The table lists elastic constant C12 and linear thermal expansion coefficient at 300 K for 10 crystals of space group Pm-3m, calculated at the PET-OMAD-S level with UPET 0.3.1.

```
crystal  C12 (GPa)  linear thermal expansion at 300 K (×10⁻⁶/K)
CaB6         10.96                                            6
Hf4CN3      104.33                                            6
Y3AlC        28.63                                           10
Sc3AlO       54.51                                           12
BaB6         27.88                                            2
SrB6          3.86                                            6
Sc3GaO       59.12                                           13
TaO         137.81                                            5
Lu3InN       51.08                                            9
YRh3B       112.15                                            8
```

Linear thermal expansion coefficient at 300 K and elastic constant C12 show no clear relation in this table. The elastic constant C12 is not monotonic down the group (CaB6 10.96 GPa, SrB6 3.86 GPa, BaB6 27.88 GPa).